### Vanadium-doped crystals: calculated density of states near the Fermi level, substitution energy and distance to the site's neighbours

The table lists the density of states near the Fermi level, substitution energy and distance to the site's neighbours of 10 vanadium-doped crystals, calculated with PBEsol in the unnamed plane-wave code.

| crystal | crystal structure | defect | DOS within 0.4 eV of the Fermi level (states/eV per atom) | substitution energy (eV) | mean distance to neighbours (Å) |
|---|---|---|---|---|---|
| MoSi2 | I4/mmm | V-doped, cell of 27 atoms | 0.2 | 0.26 | 2.5730 |
| Ti3Mn8Al | P3m1 | V-doped, cell of 36 atoms | 1.1 | 0.59 | 2.7439 |
| Zr2HfTi2NbN6 | Amm2 | V-doped, cell of 24 atoms | 0.4 | 1.69 | 2.1433 |
| TaW | P2/m | V-doped, cell of 32 atoms | 0.7 | 0.10 | 2.7290 |
| MoN | P6_3mc | V-doped, cell of 32 atoms | 0.4 | -1.24 | 2.1101 |
| TiIr3 | Cu3Au type | V-doped, cell of 32 atoms | 0.7 | 0.84 | 2.6840 |
| TiNiSi2 | Pmmm | V-doped, cell of 32 atoms | 0.5 | 0.68 | 2.5684 |
| TaNbC2 | C2/m | V-doped, cell of 32 atoms | 0.4 | 0.51 | 2.1803 |
| NbB2 | P6/mmm | V-doped, cell of 54 atoms | 0.3 | 0.26 | 2.3916 |
| MnPt | P4/mmm | V-doped, cell of 32 atoms | 0.6 | -0.28 | 2.6881 |

Of all entries, V-doped Zr2HfTi2NbN6 has the highest substitution energy, 1.69 eV, and V-doped MoN the lowest, -1.24 eV. Across the table, knowing the density of states near the Fermi level of a crystal says little about its substitution energy. For the 4 crystals that contain titanium, the mean substitution energy comes to 0.95 eV. The remaining crystals average -0.07 eV.